Data set: work function and mean nearest-neighbour distance of films with (101) faces

This table lists the work function and mean nearest-neighbour distance of 8 films with (101) faces. We calculate all values with LDA in VASP 6.6.1.

| crystal | crystal structure | film | work function (eV) | mean nearest-neighbour distance (Å) |
|---|---|---|---|---|
| Hf10Al2Si3(101) | – | 10 Å, Al at the surface | 4.0 | 2.6892 |
| Hf10Ga2Si3(101) | – | 10 Å, Ga at the surface | 3.9 | 2.6825 |
| Hf10Si3Ge2(101) | – | 10 Å, Ge at the surface | 3.8 | 2.6821 |
| Ta2Ni(101) | I4/mcm | 9.4 Å | 4.5 | 2.4942 |
| Mg2Ni(101) | I4/mcm | 9.9 Å | 4.0 | 2.4888 |
| AlNi2Cu(101) | – | 8 Å, Al at the surface | 5.0 | 2.4286 |
| Ni2CuAg(101) | – | 8 Å, Ag at the surface | 5.1 | 2.4171 |
| NiCu(101) | – | 8 Å, Cu at the surface | 5.4 | 2.4063 |

The mean nearest-neighbour distance and the work function tend to move in opposite directions: a larger mean nearest-neighbour distance usually comes with a smaller work function. Hf10Al2Si3(101) breaks the pattern relative to Hf10Si3Ge2(101). Its mean nearest-neighbour distance is larger (2.6892 Å against 2.6821 Å), while its work function is larger (4.0 eV against 3.8 eV).